**Computed defect formation energy and maximum shift of a host atom of argon interstitials**

For 11 argon interstitials, the table reports the defect formation energy and maximum shift of a host atom. These are calculated values: UPET was used with PET-OMat-S throughout.

```
crystal        crystal structure                                                                      defect  defect formation energy (eV)  max. shift of a host atom (Å)
Zn4TeSe2S                  I-42m                                           Ar interstitial, cell of 33 atoms                           3.9                           1.33
Ge                          Ia-3                                           Ar interstitial, cell of 33 atoms                           3.5                           1.50
SrPt3P                    P4/nmm                                           Ar interstitial, cell of 31 atoms                           4.5                           0.64
Sc3S2                       R-3m                                           Ar interstitial, cell of 36 atoms                           1.0                           0.14
Si5GeN8                       Pm                                           Ar interstitial, cell of 29 atoms                           3.4                           0.22
YbSi                        Cmcm                                           Ar interstitial, cell of 33 atoms                           4.3                           0.24
LaNbO4                    I4_1/a                                           Ar interstitial, cell of 25 atoms                           4.7                           0.60
ZnCu2GeTe4                   I-4  Ar interstitial, +0.8% biaxial strain in the (001) plane, cell of 41 atoms                           3.1                           1.56
AlIn2P3                     P3m1                                           Ar interstitial, cell of 25 atoms                           4.2                           1.41
FeAs2                       Pnnm                                           Ar interstitial, cell of 25 atoms                           7.8                           1.55
ZnCd2Hg3Te3S3                 Cm                                           Ar interstitial, cell of 37 atoms                           1.7                           1.17
```

In this table, the maximum shift of a host atom and the defect formation energy show no clear relation to each other.

Defect energies are given for neutral defects, with atoms exchanged with the pure elements.